The following values of density, volume per atom and formation energy were calculated for 13 crystals of space group R-3m with PET-OMat-S, using UPET 0.3.1. Unlike the other columns, the mean atomic mass follows directly from the formula.

```
crystal	density (g/cm³)	mean atomic mass (u)	volume per atom (Å³)	formation energy (eV/atom)
Ti3V2CN4	5.567	31.35	9.351	-1.367
AlInBi2	8.001	139.94	29.045	0.138
Ti2HC	4.518	27.19	9.992	-0.724
AlFe6Si	7.189	48.77	11.265	-0.252
CoPdSi4	5.333	46.28	14.412	-0.341
NaLuS2	4.956	65.52	21.953	-1.858
CrPd3	10.577	92.81	14.571	0.030
Bi2Se3	7.734	130.97	28.121	0.084
Ni3Sn	8.684	73.70	14.093	0.330
Nb3VN4	7.632	48.21	10.490	-0.925
Mg3ZnSe4	4.587	56.77	20.551	-1.016
TaNbSi2	7.961	82.51	17.209	-0.134
Ge3Sn3N8	6.826	49.01	11.921	0.164
```

The mean atomic mass and the density generally rise together across the table. NaLuS2 and Nb3VN4 run against this tendency: NaLuS2 has the higher mean atomic mass (65.52 u against 48.21 u), yet its density is lower (4.956 g/cm³ against 7.632 g/cm³). NaLuS2 is the less dense of the two, although its atoms are heavier than those of Nb3VN4. The reason is the volume per atom, which is 21.953 Å³ for NaLuS2 against 10.490 Å³ for Nb3VN4. CrPd3 shows the highest density, 10.577 g/cm³, while Ti2HC shows the lowest density, 4.518 g/cm³.